## Table of density and effective electron mass for crystals of space group Imma

This table covers 11 crystals of space group Imma. Their density and effective electron mass were calculated with PBE using VASP 6.6.1.

```
crystal    density (g/cm³)  electron mass (mₑ)
ZrSnS4               3.833                0.21
AlInCdO4             6.005                0.21
MgSnO2               4.062                0.30
Hf2SnN4              9.355                0.30
SrSnO3               6.123                0.35
AlGaH6               1.753                0.38
LaGaO3               6.986                0.41
RbNa3F4              2.845                0.56
BaSrCl2F2            4.146                0.59
GeSnBi2O7            8.229                0.63
Li2PtP2O7            4.040                3.06
```

Sorting the table by effective electron mass does not bring the densities into any clear order.